# Calculated band gaps for crystals of space group Cmcm

Here are 7 crystals of space group Cmcm together with their band gaps. These values are calculated, not measured: the method is MS2, and the program is GPAW 26.7.0. All crystal structures were first relaxed with PBEsol, and the calculations were then done on those structures. Unlike the other columns, the mean atomic mass was not calculated with the method above but worked out from the formula.

| crystal | mean atomic mass (u) | band gap (eV) |
|---|---|---|
| ZrCu | 77 | 0.0 |
| AgAuSe | 128 | 0.0 |
| AgAuTe | 144 | 0.0 |
| AgAuS | 112 | 0.5 |
| InBr | 97 | 0.7 |
| VInO4 | 38 | 3.4 |
| CsLi2Cl3 | 42 | 6.3 |

The 3 crystals that contain gold have a mean band gap of 0.2 eV. For the others, the mean is 2.6 eV. Now compare band gap with mean atomic mass. On the whole, the crystals with a larger band gap are the ones whose mean atomic mass is lower. An exception appears with AgAuS and ZrCu. Although AgAuS has the larger band gap (0.5 eV against 0.0 eV), its mean atomic mass of 112 u is higher than the 77 u of ZrCu.